**The ionisation energy, electron affinity and band gap of films with (110) faces from calculation**

The table lists the ionisation energy, electron affinity and band gap of 14 films with (110) faces, calculated with PBE+D3(BJ) in GPAW. Before these calculations, the geometries were relaxed with PBE.

```
crystal       crystal structure             film  ionisation energy (eV)  electron affinity (eV)  band gap (eV)
BaS(110)              rock salt           11.4 Å                   3.716                   2.108          1.608
SiC(110)            zinc blende  4.6 Å, H-capped                   5.241                   2.523          2.718
LiCuH2(110)               I-42d            7.5 Å                   4.207                   2.596          1.611
Al2O3(110)                 C2/m            8.6 Å                   6.429                   3.212          3.216
ZnTe(110)           zinc blende           10.9 Å                   5.205                   3.594          1.611
InCuSe2(110)              I-42d            4.1 Å                   5.043                   3.790          1.253
InP(110)            zinc blende            8.4 Å                   5.245                   4.029          1.215
AlSb(110)           zinc blende           13.2 Å                   4.839                   4.122          0.717
CdS(110)            zinc blende            6.3 Å                   5.905                   4.179          1.726
GaN(110)            zinc blende            9.6 Å                   5.786                   4.261          1.525
BAs(110)            zinc blende           20.4 Å                   4.929                   4.550          0.379
SnSe2(110)                I-42d           22.3 Å                   6.119                   5.051          1.067
HgSe(110)           zinc blende           15.5 Å                   5.246                   5.091          0.154
SnO2(110)                rutile           10.2 Å                   7.110                   6.496          0.614
```

Crystals with a larger band gap tend to have a smaller electron affinity. Al2O3(110) is an exception: its band gap is larger than that of BaS(110) (3.216 eV against 1.608 eV), yet its electron affinity is larger (3.212 eV against 2.108 eV). No crystal in the table exceeds Al2O3(110) in band gap, at 3.216 eV, and none falls below HgSe(110), at 0.154 eV.